Table of density, formation energy and minimum direct gap, crystals that contain germanium

The table below lists the density, formation energy and minimum direct gap of 9 crystals that contain germanium, calculated with PBE in Quantum ESPRESSO 7.5.

```
crystal	structure	density (g/cm³)	formation energy (eV/atom)	minimum direct gap (eV)
SiGeC14	Imm2	3.9	0.55	1.555
TiGeO4	I4_1md	5.0	-2.27	1.367
WGeO5	I4mm	4.8	-1.70	2.154
Ti2GePbO6	I4mm	5.6	-2.26	2.594
K2GeBr6	Fm-3m	3.5	-1.16	0.618
Zr3Ge3N8	R3	5.2	-0.59	1.320
GeSn3O8	Cm	5.7	-1.40	0.953
Ge2SnTe3	I4/mmm	6.1	-0.12	0.201
SiGe2SnS5	Cm	3.7	-0.27	1.102
```

The formation energy and the density do not appear to be related in any clear way here.